What the table holds is the change in volume per atom and distance to the site's neighbours of 12 point defects in crystals that contain selenium, and every value comes from a PBEsol calculation run in VASP 6.6.1.

\begin{tabular}{lrrrr}
\hline
crystal & crystal structure & defect & change in volume (\%) & mean distance to neighbours (Å) \\
\hline
Pb2TeSe & R-3m & Ag-doped, cell of 28 atoms & -2.49 & 2.95 \\
SnPbSeS & Pmm2 & 25\% P & -1.88 & 2.91 \\
Na2Li2TeSe & R3m & 12.5\% Zn & -1.09 & 3.12 \\
Cd6SeS5 & P3m1 & 4.17\% Ag & -0.52 & 2.51 \\
Zn3Hg2Se3S2 & R3m & Ga-doped, cell of 30 atoms & -0.50 & 2.35 \\
SnPbTeSe & R3m & 14.3\% Sb & -0.35 & 3.07 \\
Zn2TeSe & P-4m2 & 12.5\% Sb & -0.17 & 2.55 \\
Rb2Pd3Se4 & Fddd & Au-doped, cell of 36 atoms & 0.94 & 2.57 \\
Zn3Cd3Se2S4 & P3m1 & Bi-doped, cell of 36 atoms & 1.66 & 2.79 \\
ZnCu2GeSe4 & I-42m & Mg-doped, cell of 32 atoms & 2.56 & 2.55 \\
Mg4Se3S & Pm & Sb-doped, cell of 32 atoms & 2.62 & 2.78 \\
ZnCdTeSe & R3m & Sb-doped, cell of 28 atoms & 3.29 & 2.96 \\
\hline
\end{tabular}

Of all the crystals here, Na2Li2TeSe with 12.5% Zn gives the largest distance to the site's neighbours, 3.12 Å, and Ga-doped Zn3Hg2Se3S2 the smallest distance to the site's neighbours, 2.35 Å. As for distance to the site's neighbours and change in volume per atom, I can't see a clear link between them in these numbers.

Similar distance to the site's neighbours doesn't mean similar change in volume per atom, as Ag-doped Pb2TeSe (2.95 Å) and Sb-doped ZnCdTeSe (2.96 Å) show with a change in volume per atom of -2.49 % and 3.29 % respectively. If we take just the 5 crystals that contain tellurium, their distance to the site's neighbours averages 2.93 Å, against 2.64 Å for the other crystals.